This table contains lattice parameter a and band gap of 8 crystals of space group Pc that contain tin, computed at the PBEsol level with the unnamed code.

```
crystal,a (Å),band gap (eV)
Si3Ge3Sn2,6.76,0.0
La2ZnCu2Sn,6.21,0.0
La2ZnPd2Sn,5.95,0.0
La2ZnAg2Sn,5.91,0.0
Mg2GeSnN4,5.33,1.8
SnSiO4,5.25,2.8
ZrSnO4,5.15,3.0
GeSnO4,5.15,2.6
```

Where the band gap is larger, the lattice parameter a is usually smaller. An exception is seen for SnSiO4 and GeSnO4: SnSiO4 has the larger band gap of the two (2.8 eV against 2.6 eV), yet its lattice parameter a is larger (5.25 Å against 5.15 Å). Averaged over the 3 crystals that contain oxygen, the lattice parameter a is 5.18 Å. The remaining crystals average 6.03 Å. Measured band gaps are usually larger than those calculated with PBEsol. Calculations of this kind leave open whether all of these crystals can be made, and some of them exist only on paper.